SevenNet 0.13.0 calculations with SevenNet-0 give the formation energy and mean nearest-neighbour distance listed here for 11 crystals that contain zinc. The mean atomic mass is not a calculated result. It follows from the formula.

| crystal | structure | formation energy (eV/atom) | mean atomic mass (u) | mean nearest-neighbour distance (Å) |
|---|---|---|---|---|
| ZnF2 | Pbcn | −2.27 | 34.5 | 2.04 |
| Zn4SiSnO8 | C2/m | −1.71 | 38.3 | 1.92 |
| MgZn3Cd2O6 | C2 | −1.50 | 45.1 | 2.04 |
| Zn3Sn2O5 | R3m | −1.23 | 51.4 | 2.06 |
| Zn2SnO3 | I4/mmm | −1.01 | 49.6 | 2.12 |
| ZnAl2Se4 | I-4 | −0.85 | 62.2 | 2.43 |
| Zn3BeSe4 | P3m1 | −0.71 | 65.1 | 2.40 |
| Zn4Te2SeS | C2/m | −0.31 | 78.5 | 2.70 |
| Zn2TeSe | P4/mmm | −0.29 | 84.3 | 2.79 |
| ZnSn2Te3 | P-3m1 | −0.28 | 114.3 | 3.06 |
| Zn2Ge2Pb | I4/mmm | 0.09 | 96.6 | 2.74 |

Of all crystals here, ZnSn2Te3 has the largest mean nearest-neighbour distance and Zn4SiSnO8 the smallest. The mean nearest-neighbour distance and the mean atomic mass tend to rise together: a larger mean nearest-neighbour distance mostly comes with a higher mean atomic mass. ZnF2 does not fit this trend. Its mean nearest-neighbour distance is larger than that of Zn4SiSnO8 (2.04 Å against 1.92 Å), yet its mean atomic mass is lower (34.5 u against 38.3 u).